The following table holds calculated band gap and surface energy for 6 films with (10-10) faces that contain chlorine. The unnamed code was used with PBEsol for all of them.

```
crystal             crystal structure    film  band gap (eV)  surface energy (J/m²)
RbFeCl3(10-10)               P6_3/mmc  12.2 Å          0.000                  0.077
Zn6As3BrCl2(10-10)               P31m  18.5 Å          0.222                  0.112
LiAgCl2(10-10)                   R-3m   7.5 Å          2.255                  0.253
Cs5RbCl6(10-10)                 P-3m1   8.4 Å          3.513                  0.263
BaCl2(10-10)                    P-62m  20.7 Å          4.510                  0.291
Li2HCl(10-10)                    R-3m   3.8 Å          3.341                  0.313
```

The highest surface energy in the table belongs to Li2HCl(10-10), at 0.313 J/m². The lowest belongs to RbFeCl3(10-10), at 0.077 J/m². The band gap and the surface energy tend to rise together. There may be exceptions. Compare Cs5RbCl6(10-10) with Li2HCl(10-10). Cs5RbCl6(10-10) has a band gap of 3.513 eV, Li2HCl(10-10) one of 3.341 eV. Still, Cs5RbCl6(10-10) has a lower surface energy, with 0.263 J/m² against 0.313 J/m².